# Overview of the calculated band gap and ionisation energy of sheets that contain oxygen

The band gap and ionisation energy of 10 sheets that contain oxygen are listed in the table below. All values were calculated with r2SCAN+D3(BJ) in VASP 6.6.1. The crystal structures had previously been relaxed with PBE+D3(BJ).

| crystal | form | band gap (eV) | ionisation energy (eV) |
|---|---|---|---|
| Na2SnH6O6 | single layer | 4.63 | 6.3 |
| MgZnH4O4 | single layer | 3.18 | 4.1 |
| SnO2 | single layer | 3.16 | 8.8 |
| PbO | 2 layers | 2.42 | 4.8 |
| SnPbO2 | 2 layers | 1.93 | 5.6 |
| NdIO | single layer | 1.64 | 6.5 |
| MgSn2O3 | 2 layers | 1.34 | 5.1 |
| Bi2S2O | single layer | 1.17 | 5.1 |
| LaBiS2O | single layer | 1.13 | 5.3 |
| SnO | 4 layers | 0.41 | 4.3 |

The band gap and the ionisation energy do not appear to be related in any systematic way here.